### Data for films with (11-20) faces: calculated surface energy, density of states near the Fermi level, work function and net spin moment per atom

The following data cover 6 films with (11-20) faces. For each, the table gives the surface energy, density of states near the Fermi level, work function and net spin moment per atom, calculated with PBEsol in GPAW.

\begin{tabular}{lrrrrrr}
\hline
crystal & crystal structure & film & surface energy (J/m²) & DOS within 0.2 eV of the Fermi level (states/eV per atom) & work function (eV) & net moment per atom (μB) \\
\hline
Sc2V(11-20) & P-6m2 & 7.0 Å & 1.6 & 1.230 & 3.83 & 0.6 \\
CoPd(11-20) & WC type & 7.9 Å & 2.1 & 1.220 & 4.72 & 1.1 \\
CoAg(11-20) & R-3m & 4.0 Å & 1.5 & 1.070 & 4.49 & 0.9 \\
Fe3Ge2(11-20) & P-6m2 & 7.9 Å & 1.8 & 0.951 & 4.80 & 1.1 \\
ZnCo(11-20) & WC type & 7.7 Å & 1.8 & 0.907 & 4.36 & 0.7 \\
CrCuSe2(11-20) & R3m & 7.4 Å & 0.6 & 0.230 & 4.80 & 0.8 \\
\hline
\end{tabular}

Broadly, the net spin moment per atom follows the work function: a larger work function mostly goes with a larger net spin moment per atom. Compare CrCuSe2(11-20) with CoPd(11-20): the work function of CrCuSe2(11-20) is larger (4.80 eV against 4.72 eV), while its net spin moment per atom is smaller (0.8 μB against 1.1 μB). This runs against the tendency.